Computed volume per atom, Young's modulus and Poisson's ratio for crystals that contain tantalum

The following table gives volume per atom, Young's modulus and Poisson's ratio for 10 crystals that contain tantalum. The values were obtained with PBEsol, as implemented in the unnamed plane-wave code.

| crystal | volume per atom (Å³) | Young's modulus (GPa) | Poisson's ratio |
|---|---|---|---|
| Ti2Ta2VN5 (P-6m2) | 9.775 | 516.6 | 0.230 |
| Ti3TaC4 (Pm-3m) | 10.186 | 508.3 | 0.208 |
| TaAlPt2 (P4/mmm) | 15.057 | 185.2 | 0.368 |
| Ta2AsP (P-6m2) | 16.219 | 312.1 | 0.241 |
| TaWMoP3 (P-6) | 14.608 | 356.2 | 0.249 |
| TaMo2 (P4/mmm) | 15.986 | 284.2 | 0.317 |
| Ta2VN3 (P-6m2) | 9.944 | 615.1 | 0.210 |
| TaNbRuC (P-6m2) | 13.528 | 263.5 | 0.336 |
| TiTaNb2C4 (I-4m2) | 10.739 | 551.0 | 0.209 |
| TaWMo2As4 (Pmm2) | 16.130 | 285.8 | 0.263 |

Crystals with a larger volume per atom mostly have a lower Young's modulus. Ta2AsP does not follow this tendency: its volume per atom is larger than that of TaAlPt2 (16.219 Å³ compared with 15.057 Å³), yet its Young's modulus is higher (312.1 GPa compared with 185.2 GPa). The same holds for TaWMo2As4 relative to TaNbRuC: the volume per atom is larger for TaWMo2As4 (16.130 Å³ vs. 13.528 Å³), whereas the Young's modulus is higher (285.8 GPa vs. 263.5 GPa). The volume per atom ranges from 9.775 Å³ for Ti2Ta2VN5 to 16.219 Å³ for Ta2AsP. Averaged over the 3 crystals that contain titanium, the volume per atom is 10.233 Å³, compared with 14.496 Å³ for the rest.